For 11 crystals with the cubic Laves structure we calculated the mean nearest-neighbour distance and density of states near the Fermi level with PBEsol, using GPAW 26.7.0, and collected the results in the table below.

```
crystal  mean nearest-neighbour distance (Å)  DOS within 0.2 eV of the Fermi level (states/eV per atom)
TiCo2                                 2.4540                                                       1.36
TaFe2                                 2.5150                                                       1.31
HfCo2                                 2.5381                                                       1.34
ZrCo2                                 2.5457                                                       1.24
ScNi2                                 2.5476                                                       0.73
NbCu2                                 2.5584                                                       1.54
YFe2                                  2.6691                                                       0.94
NbOs2                                 2.6965                                                       1.00
CaPd2                                 2.8483                                                       0.58
MgAl2                                 2.8541                                                       0.36
ZnAu2                                 2.8596                                                       0.35
```

The mean nearest-neighbour distance ranges from 2.4540 Å for TiCo2 to 2.8596 Å for ZnAu2. Across the table, a larger mean nearest-neighbour distance tends to go with a lower density of states near the Fermi level. NbCu2 and TaFe2 are an example where the tendency fails: the mean nearest-neighbour distance of NbCu2 is larger (2.5584 Å against 2.5150 Å), and still its density of states near the Fermi level, 1.54 states/eV per atom, is higher than the 1.31 states/eV per atom found for TaFe2. Likewise, the mean nearest-neighbour distance of NbOs2 (2.6965 Å) is larger than the mean nearest-neighbour distance of ScNi2 (2.5476 Å), whereas the density of states near the Fermi level of NbOs2 (1.00 states/eV per atom) is higher than that of ScNi2 (0.73 states/eV per atom). ZrCo2 (2.5457 Å) and ScNi2 (2.5476 Å) are close in mean nearest-neighbour distance, but their densities of states near the Fermi level differ clearly, at 1.24 states/eV per atom and 0.73 states/eV per atom.